Calculated band gap and electron affinity in films with (001) faces that contain oxygen

Calculated band gap and electron affinity are given here for 8 films with (001) faces that contain oxygen. The method is vdW-DF-C09, and the program is SIESTA 5.4.2. Before these calculations, all structures were relaxed with PBE.

| crystal | crystal structure | film | band gap (eV) | electron affinity (eV) |
|---|---|---|---|---|
| HfO2(001) | rutile | 19.4 Å | 3.623 | 1.89 |
| MgSiO3(001) | – | 7 Å, O at the surface | 3.205 | 3.54 |
| NaLuO2(001) | I4_1/amd | 7.5 Å | 3.054 | 1.16 |
| ZrTiO4(001) | P2/c | 5.2 Å | 2.955 | 3.08 |
| SiGeO4(001) | P2/c | 7.0 Å | 2.550 | 4.62 |
| TaNO(001) | P2_1/c | 7.7 Å | 1.825 | 4.92 |
| Mg3Si3S2O7(001) | – | 7 Å, S at the surface | 1.610 | 4.36 |
| Mg3Si3Se2O7(001) | – | 7 Å, Se at the surface | 0.958 | 4.02 |

The band gap is largest for HfO2(001) (3.623 eV). It is smallest for Mg3Si3Se2O7(001) (0.958 eV). A larger band gap mostly goes with a smaller electron affinity. This is a tendency, not a strict rule.

The tendency fails for SiGeO4(001) and Mg3Si3Se2O7(001). The band gap is 2.550 eV for SiGeO4(001) and 0.958 eV for Mg3Si3Se2O7(001). The electron affinity is 4.62 eV for SiGeO4(001) and 4.02 eV for Mg3Si3Se2O7(001), so that of SiGeO4(001) is larger. Split the table by whether the crystals contain magnesium. The 3 that do have a mean band gap of 1.924 eV. The others have a mean of 2.801 eV.